### Computed mean nearest-neighbour distance and surface energy for films with (11-20) faces that contain nitrogen

For 11 films with (11-20) faces that contain nitrogen, the mean nearest-neighbour distance and surface energy were calculated with PET-OMat-S using UPET, and the results are given in the following table.

| crystal | crystal structure | film | mean nearest-neighbour distance (Å) | surface energy (J/m²) |
|---|---|---|---|---|
| Ba3SbN(11-20) | P6_3/mmc | 15.2 Å | 2.88 | 0.3 |
| GdInN2(11-20) | R-3m | 3.5 Å | 2.15 | 1.2 |
| HfNbN2(11-20) | P-6m2 | 7.6 Å | 2.14 | 2.1 |
| ZrTiN2(11-20) | P-6m2 | 7.7 Å | 2.08 | 2.1 |
| ScAlGaN3(11-20) | P3m1 | 7.6 Å | 2.01 | 2.2 |
| ZrV2CN2(11-20) | P3m1 | 7.6 Å | 1.99 | 2.0 |
| AlGaInN3(11-20) | P3m1 | 9.9 Å | 1.93 | 1.4 |
| Ga3AlN4(11-20) | P3m1 | 7.9 Å | 1.89 | 1.8 |
| MgGeN2(11-20) | P3m1 | 8.0 Å | 1.87 | 1.1 |
| LiFeN(11-20) | P6_3mc | 4.4 Å | 1.85 | 1.3 |
| GaBN2(11-20) | P3m1 | 7.2 Å | 1.61 | 0.5 |

Within this table, the surface energy showed no consistent dependence on the mean nearest-neighbour distance. The crystals GdInN2(11-20) and HfNbN2(11-20) had nearly the same mean nearest-neighbour distance (2.15 Å and 2.14 Å) but clearly different values of surface energy (1.2 J/m² and 2.1 J/m²).